Computed band gap, surface energy and ionisation energy of films with (11-20) faces that contain sulfur

We calculated the band gap, surface energy and ionisation energy of 13 films with (11-20) faces that contain sulfur. The method was PBE, and the program was VASP 6.6.1. The results are in the table.

| crystal | crystal structure | film | band gap (eV) | surface energy (J/m²) | ionisation energy (eV) |
|---|---|---|---|---|---|
| CdHg2Te2S(11-20) | P3m1 | 4.5 Å | 1.539 | 0.084 | 5.34 |
| Zn4CdTe2S3(11-20) | R3m | 4.1 Å | 2.505 | 0.153 | 5.77 |
| GeSnTeS(11-20) | R3m | 4.2 Å | 1.060 | 0.130 | 4.83 |
| Pb4TeSeS2(11-20) | R3m | 8.8 Å | 1.268 | 0.219 | 4.73 |
| CdS(11-20) | wurtzite | 8.4 Å | 1.847 | 0.311 | 6.13 |
| BaAg2S2(11-20) | P-3m1 | 6.6 Å | 1.159 | 0.391 | 4.02 |
| Cd3Hg2SeS4(11-20) | R3m | 4.2 Å | 1.660 | 0.191 | 5.77 |
| Zn3CdS4(11-20) | P3m1 | 7.8 Å | 2.279 | 0.317 | 6.17 |
| Pb5TeS4(11-20) | R-3m | 4.3 Å | 1.666 | 0.161 | 4.80 |
| MgCdSeS(11-20) | P3m1 | 8.4 Å | 2.130 | 0.326 | 6.06 |
| Mg3HgSeS3(11-20) | P3m1 | 8.3 Å | 2.029 | 0.390 | 6.07 |
| Mg2SeS(11-20) | P3m1 | 12.5 Å | 2.988 | 0.447 | 6.32 |
| Sn2TeS(11-20) | R-3m | 8.5 Å | 0.892 | 0.148 | 4.63 |

We saw a tendency in the table. Where the band gap was larger, the ionisation energy was mostly higher too. Compare Zn4CdTe2S3(11-20) with CdS(11-20). The band gap of Zn4CdTe2S3(11-20) was 2.505 eV, that of CdS(11-20) was 1.847 eV. The ionisation energy came to 5.77 eV and 6.13 eV. So the ionisation energy of Zn4CdTe2S3(11-20) was lower, against the tendency. The ionisation energy was highest for Mg2SeS(11-20) (6.32 eV) and lowest for BaAg2S2(11-20) (4.02 eV).